Calculated formation energy and mean nearest-neighbour distance for crystals of space group Cm

I ran r2SCAN+rVV10 calculations in VASP for 9 crystals of space group Cm, and the table gives their formation energy and mean nearest-neighbour distance.

| crystal | formation energy (eV/atom) | mean nearest-neighbour distance (Å) |
|---|---|---|
| V4GeSn3 | 0.31 | 2.56 |
| SiSn | 0.13 | 2.50 |
| Bi3SbSe4S2 | -0.41 | 2.80 |
| Mg2Ge2Te3Se3 | -0.43 | 2.64 |
| ScGeSbTe4 | -0.54 | 2.88 |
| TiSn2Se3S3 | -0.76 | 2.55 |
| TaNbPdSe6 | -0.80 | 2.53 |
| ZrSn2Se3S3 | -0.86 | 2.60 |
| HfSn2Se3S3 | -0.87 | 2.60 |

Of the crystals in the table, V4GeSn3 has the highest formation energy, at 0.31 eV/atom, and HfSn2Se3S3 has the lowest formation energy, at -0.87 eV/atom. I see no clear connection between the mean nearest-neighbour distance and the formation energy of these crystals. Although V4GeSn3 and TiSn2Se3S3 match closely in mean nearest-neighbour distance (2.56 Å against 2.55 Å), their formation energy is clearly different (0.31 eV/atom against -0.76 eV/atom).